For 11 crystals that contain fluorine, the density and volume per atom below were computed with PET-OMAD-S using UPET. The column of mean atomic mass is taken from the formula alone.

| crystal | structure | density (g/cm³) | volume per atom (Å³) | mean atomic mass (u) |
|---|---|---|---|---|
| PbIF | P4/nmm | 7.392 | 26.442 | 117.70 |
| BaCuSeF | P4/nmm | 6.293 | 19.715 | 74.71 |
| CsKTl2F6 | F-43m | 5.426 | 21.264 | 69.48 |
| Tl2SiF6 | Fm-3m | 6.120 | 16.605 | 61.20 |
| CdF2 | rutile | 5.434 | 15.322 | 50.14 |
| K2NaBiF6 | P4/mmm | 3.765 | 18.708 | 42.42 |
| SrNiF6 | R-3m | 4.478 | 12.065 | 32.54 |
| Ti2NClF2 | Pmmm | 3.841 | 13.201 | 30.53 |
| K2GeF6 | P-3m1 | 3.427 | 14.256 | 29.42 |
| CaF2 | Pmc2_1 | 3.098 | 13.951 | 26.02 |
| Na3HF2 | C2/m | 2.324 | 12.859 | 18.00 |

Crystals with a higher mean atomic mass mostly have a larger volume per atom as well. Compare SrNiF6 and CaF2: the mean atomic mass is 32.54 u against 26.02 u, so higher for SrNiF6, but the volume per atom of SrNiF6, 12.065 Å³, is smaller than the 13.951 Å³ of CaF2. PbIF has the largest volume per atom in the table, 26.442 Å³, and SrNiF6 the smallest, 12.065 Å³.